Crystals of four elements: mean nearest-neighbour distance, elastic constant C13, elastic constant C11 and Young's modulus

Below are the mean nearest-neighbour distance, elastic constant C13, elastic constant C11 and Young's modulus of 10 crystals of four elements. The calculations used MACE-MPA-0+D3(BJ) as implemented in MACE 0.3.16.

| crystal | structure | mean nearest-neighbour distance (Å) | C13 (GPa) | C11 (GPa) | Young's modulus (GPa) |
|---|---|---|---|---|---|
| BaYbPCl | R3m | 3.0108 | 24.3 | 60 | 54 |
| Li4Ga3InSe8 | R3m | 2.4089 | 21.6 | 62 | 37 |
| GaTlCu2S4 | I-4 | 2.3178 | 64.2 | 89 | 63 |
| ZrHfSeS3 | P3m1 | 2.5682 | 10.4 | 141 | 60 |
| La2SnPbO6 | R-3 | 2.1938 | 39.5 | 180 | 96 |
| In2CdSnO6 | P-3m1 | 2.1311 | 124.9 | 181 | 88 |
| TiPbSeO2 | P4/mmm | 2.2669 | 30.1 | 241 | 141 |
| BaLi2Ta2O7 | I4/mmm | 2.0601 | 72.9 | 271 | 168 |
| BaSr2Hf3O9 | P4/mmm | 2.2322 | 82.3 | 338 | 253 |
| TaNbTl2O6 | P4/mmm | 2.2033 | 134.1 | 349 | 231 |

The mean nearest-neighbour distance and the elastic constant C13 tend to move in opposite directions: a larger mean nearest-neighbour distance usually comes with a lower elastic constant C13. TaNbTl2O6 and BaLi2Ta2O7 run counter to this tendency. The mean nearest-neighbour distance of TaNbTl2O6 (2.2033 Å) exceeds that of BaLi2Ta2O7 (2.0601 Å), whereas the elastic constant C13 of TaNbTl2O6 (134.1 GPa) is higher than that of BaLi2Ta2O7 (72.9 GPa). The mean nearest-neighbour distance is largest for BaYbPCl, at 3.0108 Å, and smallest for BaLi2Ta2O7, at 2.0601 Å. TiPbSeO2 and BaSr2Hf3O9 have nearly the same mean nearest-neighbour distance, 2.2669 Å and 2.2322 Å, but clearly different elastic constants C13: 30.1 GPa and 82.3 GPa.